# Elastic constant C33, Young's modulus and lattice parameter a, crystals of space group P4/mmm that contain bismuth

For 10 crystals of space group P4/mmm that contain bismuth, elastic constant C33, Young's modulus and lattice parameter a as calculated with PET-OMat-S using UPET. Mean atomic mass: from the formula, not from the calculations.

| crystal | C33 (GPa) | Young's modulus (GPa) | a (Å) | mean atomic mass (u) |
|---|---|---|---|---|
| SrHfBi6 | 53.5 | 18 | 5.219 | 190.00 |
| LiBi | 49.4 | 22 | 3.343 | 107.96 |
| CaPbBi2 | 48.6 | 27 | 5.151 | 166.31 |
| NaLaBiI | 60.1 | 41 | 4.682 | 124.44 |
| BaPd2Bi2 | 54.8 | 42 | 4.622 | 153.63 |
| LaPbBi2 | 70.8 | 45 | 5.107 | 191.02 |
| LiPd2Bi | 127.8 | 46 | 3.476 | 107.19 |
| K3VBi2O9 | 158.1 | 155 | 4.179 | 48.68 |
| InCo6BiN2 | 252.2 | 170 | 3.904 | 70.54 |
| LaAl2BiO6 | 315.5 | 300 | 3.802 | 49.78 |

Where elastic constant C33 is higher, Young's modulus is mostly higher as well. Against the trend, SrHfBi6 has a higher elastic constant C33 than CaPbBi2, 53.5 GPa against 48.6 GPa, while its Young's modulus of 18 GPa is lower than the 27 GPa of CaPbBi2. Elastic constant C33 is highest for LaAl2BiO6 (315.5 GPa) and lowest for CaPbBi2 (48.6 GPa).